The table below lists the elastic constant C12, transverse speed of sound and mean nearest-neighbour distance of 8 crystals of space group P6/mmm, calculated with PBEsol in the unnamed plane-wave code.

```
crystal    C12 (GPa)  transverse speed of sound (km/s)  mean nearest-neighbour distance (Å)
BaPd5           86.2                              2.23                                2.760
Ni3CuSn2       113.9                              2.48                                2.546
CdRe3Ge2       159.0                              2.60                                2.618
ThLaIr6B4      132.4                              2.73                                2.389
HfAl2           84.0                              2.97                                2.691
LuRu3Si2       132.9                              3.03                                2.521
HfNbB4         103.4                              5.08                                2.018
TiNbB4          92.3                              6.58                                1.975
```

Of all entries, BaPd5 had the largest mean nearest-neighbour distance (2.760 Å) and TiNbB4 the smallest (1.975 Å). A larger mean nearest-neighbour distance mostly went together with a lower transverse speed of sound. Against the tendency, HfAl2 shows a larger mean nearest-neighbour distance than Ni3CuSn2 (2.691 Å vs. 2.546 Å), while its transverse speed of sound is higher (2.97 km/s vs. 2.48 km/s).